## Crystals of four elements: formation energy and Debye temperature

Using SevenNet 0.13.0, the formation energy and Debye temperature were calculated at the SevenNet-l3i5 level for 12 crystals of four elements, and the values are summarised in the following table.

\begin{tabular}{lrr}
\hline
crystal & formation energy (eV/atom) & elastic Debye temperature (K) \\
\hline
MgZnSi2O6 (R3) & -2.41 & 726 \\
Cr4FeCoB4 (P4/m) & -0.46 & 705 \\
Ba3HfTi2O9 (P-3m1) & -3.18 & 522 \\
Ba2SrNb3O9 (P4/mmm) & -2.76 & 479 \\
Ti2Ni2SiGe (Pmn2\_1) & -0.79 & 431 \\
YGa2InO6 (Cm) & -2.10 & 429 \\
YGa3Cu4O8 (C2/m) & -1.53 & 409 \\
Ti2NiPtSi2 (Pmn2\_1) & -0.94 & 400 \\
ZrSi3Ge2C2 (Pm) & 0.00 & 318 \\
AlW2Mo2S8 (Imm2) & -0.79 & 258 \\
Ni4CuAuSn2 (Amm2) & -0.12 & 233 \\
AlGa4InSb6 (P3m1) & -0.12 & 188 \\
\hline
\end{tabular}

At 726 K, the Debye temperature of MgZnSi2O6 is the highest in the set. The lowest value, 188 K, belongs to AlGa4InSb6. Crystals with a higher formation energy generally have a lower Debye temperature. The comparison of Cr4FeCoB4 with YGa2InO6 runs counter to this trend. Although Cr4FeCoB4 has the higher formation energy of the two (-0.46 eV/atom against -2.10 eV/atom), its Debye temperature is higher (705 K against 429 K). The mean Debye temperature is 513 K for the 5 crystals that contain oxygen and 362 K for those that do not.